# Calculated band gap and effective electron mass for crystals that contain boron

This table lists the band gap and effective electron mass of 6 crystals that contain boron, calculated with LDA in GPAW 26.7.0. Prior to these calculations, all structures had been relaxed using rev-vdW-DF2. The mean atomic mass is not a calculated result. It follows directly from the chemical formula.

| crystal | structure | mean atomic mass (u) | band gap (eV) | electron mass (mₑ) |
|---|---|---|---|---|
| BN | Fmm2 | 12.4 | 3.222 | 0.5 |
| BAs | P3m1 | 42.9 | 0.508 | 0.3 |
| GaInBN3 | P6_3/m | 39.6 | 1.464 | 0.4 |
| BN | P-6m2 | 12.4 | 4.159 | 0.8 |
| Ga3In2BN6 | P-6 | 44.5 | 0.932 | 0.2 |
| Al2B2AsN3 | Pmm2 | 24.1 | 1.031 | 0.3 |

Across the table, the band gap mostly rises with the effective electron mass, though not in every case. One case that departs from this is BAs, whose effective electron mass of 0.3 mₑ exceeds the 0.2 mₑ of Ga3In2BN6, while its band gap of 0.508 eV is smaller than the 0.932 eV of Ga3In2BN6. BN (P-6m2) shows the largest band gap in the set, 4.159 eV, while BAs shows the smallest, 0.508 eV.